In this round I calculated lattice parameter b, transverse speed of sound and bulk modulus for 8 crystals of space group Immm using LAMMPS with EAM, and I list the values here. The mean atomic mass in the table is not a calculated result. It follows directly from the formula of each crystal.

```
crystal    b (Å)  transverse speed of sound (km/s)  bulk modulus (GPa)  mean atomic mass (u)
Ni2Au     3.5743                               1.6              129.01                 104.8
NiAg2     3.8822                               2.0              119.25                  91.5
AlCu2Ag2  3.8916                               2.0              120.56                  74.0
Co5NiPt2  5.1552                               2.1              192.94                  92.9
Ta2WMo    4.5526                               2.5              234.16                 160.4
Co2NiCu2  3.5796                               2.7              156.25                  60.7
ReW3      4.4211                               2.9              365.88                 184.4
Fe3Co     4.0297                               3.0              180.90                  56.6
```

Of the crystals in the table, ReW3 has the highest bulk modulus (365.88 GPa) and NiAg2 the lowest bulk modulus (119.25 GPa). As far as I can see, the bulk modulus tends to follow the lattice parameter b: where the lattice parameter b is larger, the bulk modulus is usually higher too. I note an exception in NiAg2 compared with Ni2Au: its lattice parameter b is larger (3.8822 Å versus 3.5743 Å), while its bulk modulus is lower (119.25 GPa versus 129.01 GPa). For the 4 entries that contain nickel, I get a mean bulk modulus of 149.36 GPa. The other crystals give a mean of 225.38 GPa.